# Calculated interlayer binding energy and minimum direct gap in sheets that contain sulfur

This table covers 6 sheets that contain sulfur. For each crystal it gives interlayer binding energy and minimum direct gap, as calculated with LDA in CP2K.

```
crystal	form	binding energy of the two layers (J/m²)	minimum direct gap (eV)
GaSbSe2S	parallel, Se over Se	0.238	0.939
In2SeS	parallel, S over In	0.174	1.182
ZrS2	turned 180°, S over Zr	0.257	1.483
SnS2	parallel, S over Sn	0.187	1.487
MoS2	parallel, S over a hollow	0.377	1.772
Ga2SeS	parallel, Se over S	0.076	1.891
```

Across this table, knowing the minimum direct gap of a crystal says little about its interlayer binding energy. Averaged over the 3 crystals that contain selenium, the interlayer binding energy is 0.163 J/m². Averaged over the others, it is 0.274 J/m². The interlayer binding energy ranges from 0.076 J/m² for Ga2SeS to 0.377 J/m² for MoS2.